# Crystals of four elements, calculated density, mean nearest-neighbour distance and maximum atomic spin moment

The table below lists the density, mean nearest-neighbour distance and maximum atomic spin moment of 18 crystals of four elements, calculated with PBE in Quantum ESPRESSO 7.5.

```
crystal	structure	density (g/cm³)	mean nearest-neighbour distance (Å)	max. spin moment of an atom (μB)
La2CuRuSb4	P-4m2	7.562	2.95	0.21
CoNiRu2Si4	Pm	6.967	2.36	0.34
LiMoP2O8	P3	2.562	1.59	0.56
ZnIn4CuO8	F-43m	6.462	2.09	0.59
NbRuPb2O6	P4/mmm	8.873	2.15	0.67
ScTi2AlO6	P4/mmm	3.997	2.01	1.08
Cs2VTlF6	Fm-3m	5.115	2.32	1.53
Ba2NiMoO6	Fm-3m	6.519	2.15	1.59
Li3V2SbO6	C2/m	4.497	2.05	1.60
Cr4FeCoB4	P4/m	6.936	2.02	1.63
Ti4Cr2CN	P-3m1	5.188	2.26	2.26
Sc2FeCoRh2	C2/m	7.403	2.59	2.44
Li2MgMn3O8	R-3m	3.890	1.93	2.50
ZnCrGaFe	P4mm	7.498	2.58	2.76
MnCoNiPt	Pmmm	12.030	2.61	3.24
MnFeNi5Pt	Pmmm	10.409	2.51	3.38
CdFe4GeO8	F-43m	5.500	1.96	3.61
TiMn2BiO6	R3	6.388	2.00	3.90
```

No clear relation between the maximum atomic spin moment and the density was found in this table. TiMn2BiO6 came out with the largest maximum atomic spin moment, 3.90 μB. At the other end, La2CuRuSb4 gave 0.21 μB.

It was not determined here whether each crystal could actually be produced. Some existed only as calculated structures.